Calculated ionisation energy, electron affinity and minimum direct gap for films that contain antimony

Using GPAW 26.7.0 with LDA, we calculated the ionisation energy, electron affinity and minimum direct gap for 10 films that contain antimony. The table shows what came out. The crystal structures had been relaxed with PBE before these calculations.

```
crystal             crystal structure                     film  ionisation energy (eV)  electron affinity (eV)  minimum direct gap (eV)
AlGaSbAs(11-20)                  P3m1                    8.5 Å                    5.29                    4.24                    1.048
Ga2SbP(11-20)                       –   8 Å, Sb at the surface                    5.18                    4.16                    1.131
B3SbP2(11-20)                    P3m1                    6.8 Å                    5.10                    4.86                    0.424
CdSnSb2(11-20)                    R3m                    4.7 Å                    5.00                    4.31                    0.712
Al3SbAs2(110)                       –  12 Å, Sb at the surface                    4.97                    4.48                    0.988
In6BiSb3As2(11-20)                  –   7 Å, As at the surface                    4.95                    4.62                    0.406
InAlSb2(11-20)                    R3m                    9.1 Å                    4.82                    3.96                    0.986
InSb(110)                 zinc blende                    9.3 Å                    4.79                    4.19                    0.609
CaGa2Sb2(11-20)                  R-3m                    8.7 Å                    4.10                    3.95                    0.165
Na2MgZnSb2(100)                     –   9 Å, Mg at the surface                    3.67                    3.40                    0.269
```

The largest minimum direct gap belongs to Ga2SbP(11-20) (1.131 eV). The smallest minimum direct gap belongs to CaGa2Sb2(11-20) (0.165 eV). The minimum direct gap and the ionisation energy mostly rise together here. InAlSb2(11-20) and B3SbP2(11-20) go against this. Although InAlSb2(11-20) has the larger minimum direct gap of the two, 0.986 eV against 0.424 eV, its ionisation energy is lower, 4.82 eV against 5.10 eV. The mean minimum direct gap is 1.007 eV for the 3 crystals that contain aluminium and 0.531 eV for those that do not.